A table of minimum direct gap, ionisation energy and electron affinity for films with (10-10) faces

The minimum direct gap, ionisation energy and electron affinity given below for 13 films with (10-10) faces come from calculations with HSE06 in VASP 6.6.1. Before the calculations, the structures were relaxed with a different method, PBE.

| crystal | crystal structure | film | minimum direct gap (eV) | ionisation energy (eV) | electron affinity (eV) |
|---|---|---|---|---|---|
| MgO(10-10) | P6_3/mmc | 12.2 Å | 4.49 | 6.38 | 1.9 |
| LiI(10-10) | wurtzite | 15.8 Å | 5.35 | 7.30 | 2.0 |
| InN(10-10) | wurtzite | 9.3 Å | 0.99 | 5.70 | 4.7 |
| Si5SnC6(10-10) | P31m | 14.3 Å | 3.00 | 6.39 | 3.8 |
| AlP(10-10) | wurtzite | 13.5 Å | 2.69 | 6.15 | 3.7 |
| GaSb(10-10) | wurtzite | 15.2 Å | 1.07 | 4.82 | 3.8 |
| Y2Sc4Al3N9(10-10) | – | 8 Å, Y at the surface | 1.17 | 3.53 | 2.4 |
| ZnSe(10-10) | wurtzite | 10.5 Å | 2.70 | 6.32 | 3.6 |
| Cd2TeSe(10-10) | – | 8 Å, Te at the surface | 1.76 | 5.59 | 3.8 |
| InAs(10-10) | wurtzite | 15.1 Å | 0.92 | 5.22 | 4.3 |
| PbS(10-10) | P6_3mc | 10.7 Å | 1.36 | 5.30 | 3.9 |
| Hg2SeS(10-10) | P6_3mc | 11.3 Å | 0.92 | 5.93 | 5.0 |
| Si(10-10) | R-3 | 8.9 Å, H-capped | 1.78 | 5.05 | 3.6 |

On the whole, crystals with a larger electron affinity tend to have a smaller minimum direct gap, although the trend is not without exceptions. Si5SnC6(10-10) and Y2Sc4Al3N9(10-10) run against this tendency. Although the electron affinity of Si5SnC6(10-10) is larger, 3.8 eV as against 2.4 eV, its minimum direct gap (3.00 eV) is larger than that of Y2Sc4Al3N9(10-10) (1.17 eV).